The following table collects the formation energy, volume per atom and minimum direct gap for 15 crystals of space group Cm. Every entry comes from a calculation with PBEsol in GPAW.

| crystal | formation energy (eV/atom) | volume per atom (Å³) | minimum direct gap (eV) |
|---|---|---|---|
| Ba2SrTi3O9 | -3.20 | 12.46 | 2.346 |
| Y2SiGeO7 | -2.96 | 13.52 | 4.428 |
| BaSrP2O6 | -2.40 | 15.13 | 1.524 |
| TaBi2SbO8 | -1.83 | 13.59 | 3.037 |
| YSc3AlN5 | -1.77 | 11.29 | 1.088 |
| WMo2TeO12 | -1.74 | 13.73 | 0.785 |
| In2Cd3GeO8 | -1.37 | 13.48 | 0.492 |
| Mg5HgTe2Se3S | -0.94 | 28.07 | 1.374 |
| HfSn3Se2S6 | -0.66 | 23.78 | 0.364 |
| Mg2CdHgTe4 | -0.54 | 33.73 | 1.012 |
| Zn2BeHg3S6 | -0.49 | 21.31 | 0.535 |
| Ge4TeSeS2 | -0.21 | 21.74 | 0.196 |
| CdHgSn2Te4 | -0.20 | 30.84 | 0.625 |
| BiSbTe2Se2 | -0.16 | 31.90 | 0.421 |
| Ge2SnTe3 | -0.15 | 27.68 | 0.316 |

The highest formation energy in the table belongs to Ge2SnTe3 (-0.15 eV/atom). The lowest belongs to Ba2SrTi3O9 (-3.20 eV/atom). Comparing the columns, crystals with a larger minimum direct gap mostly have a lower formation energy. Compare CdHgSn2Te4 and HfSn3Se2S6. CdHgSn2Te4 has the larger minimum direct gap, 0.625 eV against 0.364 eV. But its formation energy, -0.20 eV/atom, is higher than the -0.66 eV/atom of HfSn3Se2S6. If we pick out the 6 crystals that contain oxygen, their mean formation energy is -2.25 eV/atom, compared with -0.57 eV/atom for the remaining ones.